The table below lists the density of states near the Fermi level and mean nearest-neighbour distance of 11 crystals of two elements, all calculated with WC in GPAW 26.7.0.

| crystal | structure | DOS within 0.2 eV of the Fermi level (states/eV per atom) | mean nearest-neighbour distance (Å) |
|---|---|---|---|
| Al2Au | antifluorite | 0.3 | 2.606 |
| LiPb | CsCl type | 0.3 | 3.051 |
| GaAg | CsCl type | 0.4 | 2.805 |
| NbC | rock salt | 0.4 | 2.225 |
| ScSe | rock salt | 0.6 | 2.700 |
| WS3 | ReO3 type | 0.6 | 2.323 |
| Fe3Sn | P6_3/mmc | 0.7 | 2.514 |
| FeB2 | P6/mmm | 0.8 | 1.899 |
| AlCo | R-3m | 1.0 | 2.475 |
| Zr3Sn | Pm-3n | 1.4 | 2.867 |
| Ta3Al | Pm-3n | 1.4 | 2.658 |

The density of states near the Fermi level does not follow the mean nearest-neighbour distance in any recognisable pattern across this set. ScSe and Ta3Al have nearly the same mean nearest-neighbour distance, 2.700 Å and 2.658 Å, yet their density of states near the Fermi level differs clearly, at 0.6 states/eV per atom and 1.4 states/eV per atom. Of all the crystals in the table, LiPb has the largest mean nearest-neighbour distance at 3.051 Å, while FeB2 has the smallest at 1.899 Å.